The following table gives the calculated density, formation energy and mean nearest-neighbour distance for each of 10 crystals of three elements. All values were obtained with MACE-MPA-0 in MACE 0.3.16.

\begin{tabular}{lrrrr}
\hline
crystal & structure & density (g/cm³) & formation energy (eV/atom) & mean nearest-neighbour distance (Å) \\
\hline
AlIn4Sb5 & R3m & 5.22 & -0.1174 & 2.8040 \\
MnCoPt6 & Pmm2 & 17.76 & -0.1401 & 2.7245 \\
Cu2HgI4 & I-42m & 5.60 & -0.3767 & 2.6701 \\
FeNi2Pt3 & Pmmm & 15.41 & -0.1515 & 2.6486 \\
HgRu4Pb & P-6m2 & 13.66 & 0.7364 & 2.6266 \\
RbOs2S6 & Fd-3m & 5.16 & -0.1810 & 2.4530 \\
Ni3IrSi4 & Pm & 7.81 & -0.5533 & 2.3188 \\
TiSnO4 & Pmmm & 5.48 & -2.4669 & 2.0061 \\
TaNbO5 & Pmc2\_1 & 4.78 & -2.8085 & 1.8751 \\
TiGeO3 & Amm2 & 4.47 & -2.3046 & 1.8582 \\
\hline
\end{tabular}

Among these crystals, AlIn4Sb5 has the largest mean nearest-neighbour distance and TiGeO3 the smallest. A general tendency may be observed here: the higher the formation energy, the larger, as a rule, the mean nearest-neighbour distance. Consider, as a counterexample, HgRu4Pb and MnCoPt6. The formation energy is 0.7364 eV/atom for HgRu4Pb and -0.1401 eV/atom for MnCoPt6, whereas the mean nearest-neighbour distance is 2.6266 Å and 2.7245 Å, so the mean nearest-neighbour distance of HgRu4Pb is smaller despite its higher formation energy.